**Calculated maximum zone-centre phonon frequency without LO shift, volume per atom, minimum direct gap and minimum optical phonon frequency for crystals that contain hafnium**

The table lists maximum zone-centre phonon frequency without LO shift, volume per atom, minimum direct gap and minimum optical phonon frequency for 6 crystals that contain hafnium. All values were calculated with PBEsol in GPAW 26.7.0.

\begin{tabular}{lrrrr}
\hline
crystal & max. phonon at Γ, no LO shift (cm⁻¹) & volume per atom (Å³) & minimum direct gap (eV) & min. optical phonon at Γ (cm⁻¹) \\
\hline
Ca2ZrHfO6 (Fm-3m) & 896.3 & 13.7 & 3.437 & -235.1 \\
CaHfSO2 (P4/mmm) & 569.1 & 16.8 & 2.686 & -208.1 \\
MgHfF6 (R-3) & 667.1 & 15.9 & 7.529 & 22.6 \\
HfC (P6\_3mc) & 665.1 & 14.3 & 0.648 & 72.1 \\
Hf2GeSnO8 (Cmm2) & 791.3 & 11.7 & 2.439 & 88.2 \\
HfPtSi (half-Heusler) & 263.7 & 18.4 & 2.107 & 185.2 \\
\hline
\end{tabular}

Sorting by minimum optical phonon frequency gives a rough picture of the minimum direct gap. Crystals with a higher minimum optical phonon frequency mostly have a smaller minimum direct gap. The tendency does not hold for every pair. For MgHfF6, the minimum optical phonon frequency is higher than for Ca2ZrHfO6 (22.6 cm⁻¹ and -235.1 cm⁻¹), but the minimum direct gap is larger (7.529 eV and 3.437 eV). The minimum direct gap is largest for MgHfF6 (7.529 eV) and smallest for HfC (0.648 eV). Read negative phonon frequencies as imaginary frequencies. Their presence shows that the structure is not stable in the form calculated.